Here you will find 8 crystals that contain tin together with their elastic constant C11, elastic constant C33 and mean nearest-neighbour distance. Every value comes from a PET-OMAD-S calculation run in UPET 0.3.1.

| crystal | C11 (GPa) | C33 (GPa) | mean nearest-neighbour distance (Å) |
|---|---|---|---|
| ZnPtSn2 (P-3m1) | 97.55 | 164.26 | 2.65 |
| Si7Sn (R3m) | 137.87 | 151.65 | 2.37 |
| GeSn3C2 (I-4m2) | 145.33 | 137.83 | 2.28 |
| Si9Sn (I-4m2) | 143.17 | 120.12 | 2.38 |
| Li2AgAuSn2 (P-6m2) | 93.24 | 105.14 | 2.80 |
| Si2GeSn (P-4m2) | 120.33 | 98.89 | 2.47 |
| GeSn2Te2Se (P3m1) | 71.50 | 48.92 | 2.94 |
| GeSnSe4 (I-4) | 24.36 | 31.58 | 2.40 |

Among the crystals in the table, GeSn2Te2Se has the largest mean nearest-neighbour distance at 2.94 Å, and GeSn3C2 has the smallest at 2.28 Å. There is a general trend in the table for the elastic constant C11 to be lower where the mean nearest-neighbour distance is larger. The trend does not hold for ZnPtSn2 and GeSnSe4. ZnPtSn2 has a larger mean nearest-neighbour distance than GeSnSe4 (2.65 Å and 2.40 Å). Its elastic constant C11 of 97.55 GPa is still higher than the 24.36 GPa of GeSnSe4. With a mean nearest-neighbour distance of 2.38 Å for Si9Sn and 2.40 Å for GeSnSe4, the two are almost equal in mean nearest-neighbour distance. Their elastic constant C11 values, 143.17 GPa and 24.36 GPa, are not.